**Crystals of two elements: mean nearest-neighbour distance and minimum direct gap**

For 9 crystals of two elements we calculated the mean nearest-neighbour distance and minimum direct gap with vdW-DF-cx in SIESTA 5.4.2, and the table collects those values. Unlike the other values, the mean atomic mass doesn't come from a calculation. The formula fixes it.

| crystal | structure | mean atomic mass (u) | mean nearest-neighbour distance (Å) | minimum direct gap (eV) |
|---|---|---|---|---|
| SiC | R3m | 20.05 | 1.90 | 3.2 |
| TiO2 | P4_2/nmc | 26.62 | 1.90 | 2.4 |
| ZnO | P4_2/mnm | 40.69 | 1.95 | 1.0 |
| ZnS | NiAs type | 48.72 | 2.53 | 2.0 |
| GaP | zinc blende | 50.35 | 2.38 | 1.7 |
| SnCl4 | P2/c | 52.10 | 2.44 | 2.0 |
| HfO2 | I4_1/amd | 70.16 | 2.06 | 4.6 |
| PbF2 | Pnma | 81.73 | 2.49 | 4.4 |
| SnSe2 | Ibam | 92.22 | 2.60 | 1.2 |

Minimum direct gap and mean nearest-neighbour distance don't seem to be connected in any clear way for these crystals. For minimum direct gap, the two ends are HfO2 at 4.6 eV and ZnO at 1.0 eV.